This page lists the Young's modulus, transverse speed of sound and mean nearest-neighbour distance of 10 crystals of space group F-43m. I calculated all values with MACE-MPA-0 in MACE 0.3.16.

```
crystal     Young's modulus (GPa)  transverse speed of sound (km/s)  mean nearest-neighbour distance (Å)
CsRbPtCl6                   14.68                              1.29                               2.6625
MnAlFeNi                   200.71                              3.37                               2.4880
Al4CoCuO8                  201.54                              4.22                               1.9422
GaAlSb2                     66.13                              2.33                               2.6858
ZnIn4CdS8                   64.71                              2.28                               2.5215
ZnAl5O8                    257.34                              4.93                               1.8933
SiGe6O8                     56.41                              2.29                               1.8341
MgTaZnRe                   131.46                              2.00                               2.7390
MgSc4ZnS8                   71.84                              3.05                               2.4684
MgCr4CdSe8                  57.73                              2.05                               2.5663
```

On the whole, mean nearest-neighbour distance falls as transverse speed of sound rises in this table, with some exceptions. One case against the trend: for MnAlFeNi the transverse speed of sound is 3.37 km/s and the mean nearest-neighbour distance is 2.4880 Å, for SiGe6O8 the transverse speed of sound is 2.29 km/s and the mean nearest-neighbour distance is 1.8341 Å. The higher transverse speed of sound here comes with the larger mean nearest-neighbour distance.